Calculated volume per atom and density of crystals of space group Pm-3n

Calculated values of volume per atom and density are reported here for 16 crystals of space group Pm-3n. They were obtained with the unnamed code at the r2SCAN level. Unlike the other columns, the mean atomic mass is obtained from the formula alone and not from the calculations.

| crystal | volume per atom (Å³) | mean atomic mass (u) | density (g/cm³) |
|---|---|---|---|
| Pd | 15.3 | 106.4 | 11.53 |
| La | 36.9 | 138.9 | 6.26 |
| Ir | 14.8 | 192.2 | 21.58 |
| Cd3O | 18.1 | 88.3 | 8.08 |
| Ge | 19.5 | 72.6 | 6.20 |
| In | 27.1 | 114.8 | 7.04 |
| Nb3Pb | 19.2 | 121.5 | 10.52 |
| Rh | 14.2 | 102.9 | 12.04 |
| Zr | 23.2 | 91.2 | 6.53 |
| W | 16.1 | 183.8 | 18.93 |
| Sr | 56.9 | 87.6 | 2.56 |
| Co | 10.2 | 58.9 | 9.57 |
| Ba | 66.9 | 137.3 | 3.41 |
| V3Ge | 13.3 | 56.4 | 7.04 |
| Ti | 17.5 | 47.9 | 4.55 |
| Cl | 20.4 | 35.5 | 2.88 |

On the whole, the density tends to be lower where the volume per atom is larger. A comparison of In and Ti runs against this tendency. In has the larger volume per atom of the two (27.1 Å³ against 17.5 Å³), while its density (7.04 g/cm³) is higher than that of Ti (4.55 g/cm³). The higher density of In relative to Ti, despite its larger volume per atom, follows from its greater mean atomic mass, 114.8 u compared with 47.9 u. Since density is mean atomic mass over volume per atom, the heavier atoms more than offset the extra volume. The same departure from the trend is seen for W and Co: the volume per atom is larger for W (16.1 Å³) than for Co (10.2 Å³), but the density of W (18.93 g/cm³) is higher than that of Co (9.57 g/cm³). The mean atomic mass is 183.8 u for W and 58.9 u for Co. This difference outweighs the larger volume per atom of W, which is why W is the denser crystal, density being the ratio of mean atomic mass to volume per atom. Ir shows the highest density of all entries, 21.58 g/cm³. At the other end of the range lies Sr, with 2.56 g/cm³.